Calculated band gaps of crystals that contain nitrogen

We calculated the band gaps of 13 crystals that contain nitrogen. The method was HSE06+D3(BJ). The calculations ran in the unnamed code. Structure relaxation was done separately, with PBEsol. The mean atomic mass is not a result of the calculations. It follows from the formula.

```
crystal     structure  mean atomic mass (u)  band gap (eV)
TiSiN2O            Cc                  24.0           3.81
ScAlN2           P3m1                  25.0           4.42
SiGeSnN4       P2_1/m                  39.4           3.20
Sc3InN4          C2/m                  38.2           2.06
AlN       zinc blende                  20.5           4.56
Sc5AlN6          C2/m                  28.0           1.14
AlIn5N6          P31m                  57.1           1.30
GeSn2N4            Pm                  52.3           1.75
AlN          wurtzite                  20.5           5.54
AlN          P6_3/mmc                  20.5           4.69
GaInN2           P3m1                  53.1           1.31
YAlN2            P3m1                  36.0           2.98
AlN         rock salt                  20.5           6.02
```

The band gap ranges from 1.14 eV for Sc5AlN6 to 6.02 eV for AlN (rock salt). As a rule, a higher mean atomic mass goes with a smaller band gap in this table.

Not every pair follows the trend. For SiGeSnN4, the mean atomic mass is 39.4 u and the band gap is 3.20 eV. For Sc5AlN6, they are 28.0 u and 1.14 eV. So SiGeSnN4 has the higher mean atomic mass but the larger band gap. Split the table into two groups. The 3 crystals that contain indium have a mean band gap of 1.56 eV. The rest have a mean of 3.81 eV.